## Crystals that contain barium and their calculated band gaps

Elk calculations at the PBEsol level were carried out for 17 crystals that contain barium, and the resulting band gaps are tabulated below. The calculations were performed on structures previously relaxed at the PBE level. Mean atomic masses are obtained from the formulas alone and were not calculated.

| crystal | structure | mean atomic mass (u) | band gap (eV) |
|---|---|---|---|
| BaTaO3 | cubic perovskite | 73.26 | 0.0 |
| BaSi2 | CdI2 type | 64.50 | 0.0 |
| BaCd2Sb2 | P-3m1 | 121.13 | 0.0 |
| BaNbO3 | cubic perovskite | 55.65 | 0.0 |
| BaSnO2 | P4mm | 72.01 | 1.1 |
| BaTe | rock salt | 132.47 | 1.6 |
| BaSrTi2O6 | Fm-3m | 41.67 | 1.7 |
| Ba2TiSnO6 | Amm2 | 53.72 | 1.8 |
| Ba2ZrTiO6 | Fm-3m | 50.97 | 2.3 |
| BaSrZrTiO6 | F-43m | 46.00 | 2.3 |
| Ba2TiSnO6 | Fm-3m | 53.72 | 2.6 |
| Ba2NbAlO6 | Fm-3m | 49.05 | 3.0 |
| Ba2LaNbO6 | C2/m | 60.25 | 3.1 |
| BaZrO3 | cubic perovskite | 55.31 | 3.1 |
| BaZr2PbO6 | P4/mmm | 62.30 | 3.2 |
| BaIF | P4/nmm | 94.41 | 3.9 |
| BaBrF | P4/nmm | 78.74 | 4.7 |

No systematic connection is found between the band gap and the mean atomic mass of the crystals listed.